Calculated density of states near the Fermi level, band gap and surface energy of films with (100) faces that contain arsenic

The table lists the density of states near the Fermi level, band gap and surface energy of 11 films with (100) faces that contain arsenic, calculated with PBE in Quantum ESPRESSO.

| crystal | crystal structure | film | DOS within 0.2 eV of the Fermi level (states/eV per atom) | band gap (eV) | surface energy (J/m²) |
|---|---|---|---|---|---|
| Al5As2N3(100) | I-4m2 | 7.1 Å | 0.1 | 0.0 | 0.82 |
| B3AsN2(100) | C2/m | 10.8 Å | 0.1 | 0.0 | 0.16 |
| YFeAsS(100) | P4/nmm | 4.4 Å | 0.5 | 0.0 | 0.35 |
| TaSiAs(100) | P4/nmm | 3.5 Å | 0.5 | 0.0 | 1.47 |
| GaNi2As(100) | Pmn2_1 | 6.9 Å | 0.5 | 0.0 | 1.20 |
| CaNi2As2(100) | I4/mmm | 4.1 Å | 0.6 | 0.0 | 0.76 |
| BaPd2As2(100) | I4/mmm | 6.8 Å | 0.6 | 0.0 | 0.69 |
| TaNbAsP(100) | Imm2 | 6.7 Å | 0.7 | 0.0 | 2.33 |
| BaCoCuAs2(100) | I-4m2 | 4.1 Å | 0.7 | 0.0 | 0.58 |
| Ti2AlAs(100) | Imm2 | 6.9 Å | 1.0 | 0.0 | 1.43 |
| BaYAs(100) | I4/mmm | 8.9 Å | 1.1 | 0.0 | 0.09 |

Across this table, the density of states near the Fermi level gives no clear guide to the surface energy. Of all the entries, TaNbAsP(100) has the highest surface energy, at 2.33 J/m². The lowest is that of BaYAs(100), at 0.09 J/m².